Listed below are 13 crystals that contain manganese together with their maximum atomic spin moments, as calculated with PBE in VASP. The crystal structures had been relaxed beforehand with PBEsol. The mean atomic mass column needs no calculation, since it is fixed by the formula of each crystal.

```
crystal      structure  mean atomic mass (u)  max. spin moment of an atom (μB)
MnF2          P4_2/mnm                    31                               4.5
MgMnSeS            R3m                    48                               4.3
BaMnPb2         I4/mmm                   152                               3.6
NbMnCo3Cu3       P-4m2                    64                               3.4
MnRh         CsCl type                    79                               3.4
Mn4Ni7Pt5         Cmm2                   100                               3.3
Mn2Ni5Pt        P4/mmm                    75                               3.2
MnFe2Co4Ni5       Pmmm                    58                               2.7
MnFeCo6         P4/mmm                    58                               2.5
MnFe2Co           Imma                    56                               2.5
MnCoSb4           P2/m                   100                               2.1
MnCo7           P4/mmm                    58                               1.7
MnCo2           I4/mcm                    58                               1.2
```

- Knowing the maximum atomic spin moment of a crystal here tells us little about its mean atomic mass, since the two do not appear to be related in any clear way.
- In this set, no crystal exceeds MnF2 in maximum atomic spin moment (4.5 μB), and none falls below MnCo2 (1.2 μB).
- The 7 crystals that contain cobalt have a mean maximum atomic spin moment of 2.3 μB, the others one of 3.7 μB.